The table lists the volume per atom and maximum atomic spin moment of 12 crystals of space group Cm, calculated with PBE in VASP 6.6.1. Unlike the other columns, the mean atomic mass comes directly from the formula, not from the calculations. These calculations do not show whether all of these crystals can be made, and some exist only on paper.

```json
[
  {"crystal": "Fe5W3Mo2P6", "volume per atom (Å³)": 13.0, "max. spin moment of an atom (μB)": 1.8, "mean atomic mass (u)": 75.53},
  {"crystal": "AlCoNi", "volume per atom (Å³)": 11.6, "max. spin moment of an atom (μB)": 0.7, "mean atomic mass (u)": 48.20},
  {"crystal": "TiCrCN", "volume per atom (Å³)": 9.3, "max. spin moment of an atom (μB)": 1.9, "mean atomic mass (u)": 31.47},
  {"crystal": "MnCdS2", "volume per atom (Å³)": 23.6, "max. spin moment of an atom (μB)": 4.2, "mean atomic mass (u)": 57.87},
  {"crystal": "MnHg5Te4Se2", "volume per atom (Å³)": 33.6, "max. spin moment of an atom (μB)": 4.2, "mean atomic mass (u)": 143.85},
  {"crystal": "Fe2CoNi2", "volume per atom (Å³)": 11.3, "max. spin moment of an atom (μB)": 2.6, "mean atomic mass (u)": 57.60},
  {"crystal": "Co5Cu", "volume per atom (Å³)": 11.0, "max. spin moment of an atom (μB)": 1.6, "mean atomic mass (u)": 59.70},
  {"crystal": "Ta2MnFeO8", "volume per atom (Å³)": 13.0, "max. spin moment of an atom (μB)": 3.8, "mean atomic mass (u)": 50.06},
  {"crystal": "FeCoNi2B4", "volume per atom (Å³)": 8.0, "max. spin moment of an atom (μB)": 1.2, "mean atomic mass (u)": 34.43},
  {"crystal": "La2Mg17Mn4", "volume per atom (Å³)": 22.6, "max. spin moment of an atom (μB)": 3.3, "mean atomic mass (u)": 39.60},
  {"crystal": "MnZnCd2Se4", "volume per atom (Å³)": 27.1, "max. spin moment of an atom (μB)": 4.3, "mean atomic mass (u)": 82.63},
  {"crystal": "Zr3Ti3CrN7", "volume per atom (Å³)": 10.7, "max. spin moment of an atom (μB)": 2.5, "mean atomic mass (u)": 40.52}
]
```

Crystals with a larger maximum atomic spin moment mostly have a larger volume per atom as well, though not without exception. Against this tendency, TiCrCN combines a larger maximum atomic spin moment than AlCoNi (1.9 μB against 0.7 μB) with a volume per atom that is smaller (9.3 Å³ against 11.6 Å³). Of all entries, MnHg5Te4Se2 has the largest volume per atom, 33.6 Å³, and FeCoNi2B4 the smallest, 8.0 Å³.